Formation energies of crystals that contain aluminium

We report here the formation energies of 9 crystals that contain aluminium, as calculated at the PBEsol level in GPAW. The mean atomic mass given in the table is derived from the composition alone and is not a result of the calculations.

| crystal | formation energy (eV/atom) | mean atomic mass (u) |
|---|---|---|
| AlIn4Sb4P (P4mm) | 0.11 | 100 |
| Ta2Al8NiCu (P4/mmm) | -0.04 | 58 |
| SrAl3Ge3Pb2H3 (R3) | -0.07 | 67 |
| Al4BSb2As3 (Imm2) | -0.10 | 59 |
| Mn3Al2Co3 (P-4m2) | -0.12 | 49 |
| AlInP2 (Ima2) | -0.38 | 51 |
| Al2CoNi (Pmc2_1) | -0.47 | 43 |
| Zr4HfAlN6 (Pm) | -1.76 | 55 |
| BaAlS2F (P4/mmm) | -2.08 | 49 |

Crystals with a higher mean atomic mass generally have a higher formation energy as well. The comparison of Zr4HfAlN6 with Mn3Al2Co3 runs counter to this trend. Although Zr4HfAlN6 has the higher mean atomic mass of the two (55 u against 49 u), its formation energy is lower (-1.76 eV/atom against -0.12 eV/atom).

Whether all of these crystals can be prepared is not something the present calculations can decide, and several exist only on paper.